For 12 crystals of space group P3m1 that contain sulfur, the table gives the density and volume per atom as calculated with PET-MAD-S 1.6 using UPET. Unlike the other columns, the mean atomic mass follows directly from the formula.

| crystal | density (g/cm³) | mean atomic mass (u) | volume per atom (Å³) |
|---|---|---|---|
| Mg3SeS2 | 2.5 | 36.0 | 23.882 |
| Mg6Se5S | 3.1 | 47.7 | 25.744 |
| K2Sn2CS | 3.9 | 59.9 | 25.374 |
| MgCdSeS | 4.0 | 61.9 | 25.732 |
| MgCd5S6 | 4.3 | 64.9 | 24.909 |
| ZnCuS2 | 4.3 | 48.3 | 18.464 |
| MgCd3SeS3 | 4.4 | 67.1 | 25.517 |
| Zn5Cd3S8 | 4.4 | 57.5 | 21.644 |
| CuInS2 | 4.7 | 60.6 | 21.240 |
| Mg2Hg4Te3S3 | 6.2 | 110.8 | 29.465 |
| Cd2Hg4Te3S3 | 6.9 | 125.5 | 30.319 |
| Hg3TeS2 | 7.6 | 132.2 | 29.074 |

The density ranges from 2.5 g/cm³ for Mg3SeS2 to 7.6 g/cm³ for Hg3TeS2. A higher density mostly goes with a higher mean atomic mass. Zn5Cd3S8 runs against this: its density is higher than that of MgCdSeS (4.4 g/cm³ against 4.0 g/cm³), yet its mean atomic mass is lower (57.5 u against 61.9 u). Density equals the mean atomic mass divided by the volume per atom. For MgCdSeS the volume per atom is 25.732 Å³, against 21.644 Å³ for Zn5Cd3S8, which outweighs its heavier atoms and makes MgCdSeS the less dense crystal. The tendency also fails for ZnCuS2 compared with K2Sn2CS. Although ZnCuS2 has a higher density, 4.3 g/cm³ against 3.9 g/cm³, its mean atomic mass is lower: 48.3 u against 59.9 u. The heavier atoms of K2Sn2CS would raise its density, but they take up more room: 25.374 Å³ per atom against 18.464 Å³ for ZnCuS2. As density is mean atomic mass over volume per atom, this makes K2Sn2CS less dense than ZnCuS2. For the 3 crystals that contain tellurium, the mean density comes to 6.9 g/cm³. For the others it comes to 4.0 g/cm³.